# Maximum atomic spin moment and gap between filled and empty levels across point defects in crystals that contain titanium

For 10 point defects in crystals that contain titanium, the table gives maximum atomic spin moment and gap between filled and empty levels. Everything in it was computed with PBE0 in VASP. The structures themselves come from an earlier relaxation with r2SCAN, not with the method used here.

| crystal | crystal structure | defect | max. spin moment of an atom (μB) | gap between filled and empty levels (eV) |
|---|---|---|---|---|
| TiSn3S8 | R-3m | P-doped, cell of 24 atoms | 0.34 | 1.76 |
| Zr3TiO8 | I-42m | Zr vacancy (8-fold site), cell of 23 atoms | 0.69 | 1.33 |
| HfTiO4 | Pmc2_1 | Ti vacancy, cell of 23 atoms | 0.75 | 2.70 |
| TiSnPb2O6 | R3m | Sb-doped, cell of 30 atoms | 0.80 | 1.54 |
| Zr2HfTiO8 | C222 | 12.5% N | 0.54 | 2.88 |
| Mg2TiSiO6 | R3 | Mg-on-Ti antisite, cell of 40 atoms | 0.34 | 0.00 |
| SrTiO3 | cubic perovskite | Ir-doped, cell of 40 atoms | 0.67 | 1.63 |
| BaTiO3 | Pm | Ti vacancy, cell of 29 atoms | 0.61 | 0.00 |
| MgZrTiO5 | Amm2 | 10% N | 0.56 | 2.78 |
| TiO2 | Pbcn | 25% Ga | 0.42 | 2.16 |

Comparing the gap between filled and empty levels with the maximum atomic spin moment across the table, there is no clear pattern. Split the table by whether the crystals contain zirconium: the 3 that do average 2.33 eV in gap between filled and empty levels, the others 1.40 eV.